## Debye temperature and density across crystals of space group P3m1

We run PBE+D3(BJ) calculations in CP2K on 11 crystals of space group P3m1 and collect their Debye temperature and density in the table below.

| crystal | elastic Debye temperature (K) | density (g/cm³) |
|---|---|---|
| Cd2AsCl | 127.42 | 4.75 |
| Cd4TeSe2S | 153.37 | 5.38 |
| Cd2HgSeS2 | 175.54 | 5.85 |
| ZnCd2SeS2 | 215.42 | 4.90 |
| AlInSbAs | 253.07 | 4.85 |
| In3AsP2 | 267.76 | 4.98 |
| AlIn2As3 | 270.43 | 5.00 |
| AlInSbP | 279.77 | 4.46 |
| Al2GaSb2As | 285.15 | 4.49 |
| InBSbN | 345.52 | 6.20 |
| ZnSiN2 | 662.59 | 4.79 |

The Debye temperature runs from 127.42 K for Cd2AsCl up to 662.59 K for ZnSiN2. We find no clear link between Debye temperature and density across this table. Averaging the Debye temperature over the 4 crystals that contain cadmium gives 167.94 K. Over the remaining crystals it gives 337.76 K.